Values of density, Young's modulus, Poisson's ratio and longitudinal speed of sound for crystals of two elements

Here you'll find 11 crystals of two elements. For each, the density, Young's modulus, Poisson's ratio and longitudinal speed of sound were calculated with PBEsol in the unnamed code.

```
crystal	density (g/cm³)	Young's modulus (GPa)	Poisson's ratio	longitudinal speed of sound (km/s)
FeF2 (rutile)	4.39	90.74	0.3612	5.9
VMo (CsCl type)	8.71	207.86	0.3579	6.3
V2Co (I4/mcm)	7.29	193.51	0.3566	6.6
LiTi2 (P6_3/mmc)	3.60	73.72	0.3344	5.6
NaIn2 (P6_3/mmc)	5.43	30.80	0.3174	2.8
NbMo2 (P-3m1)	9.88	273.39	0.3158	6.2
W2C (CdI2 type)	17.04	426.21	0.2879	5.7
CuRu5 (P-6m2)	11.98	391.30	0.2812	6.5
In2Co (P4/mmm)	8.48	136.24	0.2807	4.5
Si7Ge (Pmm2)	2.75	148.27	0.2278	7.9
SiGe (Imm2)	3.93	137.46	0.2179	6.3
```

W2C comes out on top for density with 17.04 g/cm³, while Si7Ge sits at the bottom with 2.75 g/cm³. In most cases, the crystals with a higher Young's modulus also show a higher density. Compare Si7Ge with NaIn2. Although the Young's modulus of Si7Ge is higher (148.27 GPa against 30.80 GPa), its density is lower, at 2.75 g/cm³ against 5.43 g/cm³.